The table below gives the maximum gap near the Fermi level and maximum shift of a host atom of 7 point defects in crystals that contain tellurium, calculated with PBE in GPAW.

| crystal | crystal structure | defect | max. gap near the Fermi level (eV) | max. shift of a host atom (Å) |
|---|---|---|---|---|
| Pt2TeSe3 | – | Te-on-Pt antisite (next to 3 Se and 3 Te), sheet, cell of 24 atoms | 0.251 | 0.382 |
| GeSb2Te4 | – | Te-on-Sb antisite (site 2 of 2), sheet, cell of 28 atoms | 0.245 | 0.694 |
| BiSbTe2Se | – | Sb vacancy, sheet, cell of 34 atoms | 0.880 | 0.110 |
| GeSnTeSe | R3m | Sn vacancy, cell of 27 atoms | 0.606 | 0.205 |
| Zn3HgTe4 | P3m1 | Hg-on-Zn antisite (site 1 of 3), cell of 32 atoms | 0.289 | 0.198 |
| Al2CdTe4 | I-4 | Al-on-Cd antisite, cell of 35 atoms | 1.520 | 0.144 |
| Ga2TeSe | – | Se-on-Te antisite, sheet, cell of 36 atoms | 1.338 | 0.070 |

There is a general tendency for the maximum shift of a host atom to be smaller where the maximum gap near the Fermi level is larger. For the Sn vacancy in GeSnTeSe and the Hg-on-Zn antisite in Zn3HgTe4 the tendency is reversed. The maximum gap near the Fermi level is 0.606 eV for the Sn vacancy in GeSnTeSe and 0.289 eV for the Hg-on-Zn antisite in Zn3HgTe4, while the maximum shift of a host atom is 0.205 Å and 0.198 Å, so that the maximum shift of a host atom of the Sn vacancy in GeSnTeSe is larger despite its larger maximum gap near the Fermi level. The maximum shift of a host atom ranges from 0.070 Å for the Se-on-Te antisite in Ga2TeSe to 0.694 Å for the Te-on-Sb antisite in GeSb2Te4.